Notes on formation energy, density and volume per atom in crystals of space group Fm-3m that contain oxygen

Calculated formation energy, density and volume per atom for 7 crystals of space group Fm-3m that contain oxygen (SevenNet-0, SevenNet). Mean atomic masses were taken from the formulae and are not outputs of the runs.

```
crystal    formation energy (eV/atom)  density (g/cm³)  mean atomic mass (u)  volume per atom (Å³)
Ba2IrBiO6                     -1.7499              8.1                 77.19                15.879
Ba2TlReO6                     -1.9892              7.2                 76.12                17.582
Ca2SbPO6                      -2.0290              4.4                 32.89                12.484
HfTiSn2O6                     -2.3362              7.0                 55.98                13.224
BaSrTi2O6                     -3.1477              5.4                 41.67                12.713
BaSrZr2O6                     -3.2434              5.5                 50.34                15.104
BaSrHf2O6                     -3.4080              7.8                 67.79                14.525
```

On the whole, crystals with a larger volume per atom also have a higher mean atomic mass, though not without exception. Ba2TlReO6 goes against this: its volume per atom is larger than that of Ba2IrBiO6 (17.582 Å³ against 15.879 Å³), yet its mean atomic mass of 76.12 u is lower than the 77.19 u of Ba2IrBiO6. Replacing one element by the next one down its group does not change the volume per atom in one direction: BaSrTi2O6 12.713 Å³, BaSrZr2O6 15.104 Å³, BaSrHf2O6 14.525 Å³.